## Numerical results for crystals that contain aluminium: density, formation energy and mean nearest-neighbour distance

Listed below are 10 crystals that contain aluminium with their density, formation energy and mean nearest-neighbour distance, calculated in VASP at the PBEsol level.

```
crystal,structure,density (g/cm³),formation energy (eV/atom),mean nearest-neighbour distance (Å)
AlIn4Sb4As,R-3m,6.79,-0.0017,2.90
AlRu7,P-6m2,11.40,-0.0833,2.62
Al5Ir,I4/mcm,5.49,-0.4499,2.56
Al3GaSbAs3,Pm,4.24,-0.3079,2.48
AlNi,P-3m1,5.64,-0.1671,2.40
Al2InBAs4,Cm,4.60,-0.0777,2.30
KHf2AlO6,P4/mmm,6.61,-2.5474,2.15
ScAlN2,P-6m2,3.57,-1.5331,2.03
Lu2AlBiO6,I4/m,9.04,-2.4666,1.99
Sc3AlCu2O8,R-3m,4.43,-2.5236,1.98
```

Of all entries, AlIn4Sb4As has the largest mean nearest-neighbour distance (2.90 Å) and Sc3AlCu2O8 the smallest mean nearest-neighbour distance (1.98 Å). The mean nearest-neighbour distance and the formation energy tend to rise together: where the mean nearest-neighbour distance is larger, the formation energy is mostly higher as well. The tendency does not hold for Al5Ir compared with Al2InBAs4. Although the mean nearest-neighbour distance of Al5Ir is larger, at 2.56 Å against 2.30 Å, its formation energy of −0.4499 eV/atom is lower than the −0.0777 eV/atom of Al2InBAs4.